Calculated density and mean nearest-neighbour distance for crystals of space group Pmma

The table lists the density and mean nearest-neighbour distance of 10 crystals of space group Pmma, calculated with PET-MAD-S 1.6 in UPET. Mean atomic masses are taken from the formulae, not from the calculations.

| crystal | mean atomic mass (u) | density (g/cm³) | mean nearest-neighbour distance (Å) |
|---|---|---|---|
| RhW | 143 | 16.297 | 2.7050 |
| NbRh | 98 | 10.318 | 2.7494 |
| CuHgSBr | 94 | 6.452 | 2.3828 |
| NbWCN | 76 | 11.898 | 2.1751 |
| HfNbN2 | 75 | 11.216 | 2.2331 |
| ZrHfN2 | 74 | 10.493 | 2.2749 |
| AlAg | 67 | 6.843 | 2.7822 |
| TiWO4 | 49 | 7.254 | 1.9293 |
| WMoO6 | 47 | 5.529 | 1.8025 |
| TiGeO4 | 31 | 4.678 | 1.8927 |

The mean nearest-neighbour distance of AlAg is the largest in the table, at 2.7822 Å, and that of WMoO6 the smallest, at 1.8025 Å. On the whole, the mean atomic mass rises with the mean nearest-neighbour distance. For AlAg and CuHgSBr the order is different: AlAg has the larger mean nearest-neighbour distance (2.7822 Å versus 2.3828 Å), while its mean atomic mass (67 u) is lower than that of CuHgSBr (94 u). A further exception is ZrHfN2 against NbWCN. ZrHfN2 has the larger mean nearest-neighbour distance (2.2749 Å against 2.1751 Å), yet its mean atomic mass, at 74 u, is lower than the 76 u of NbWCN.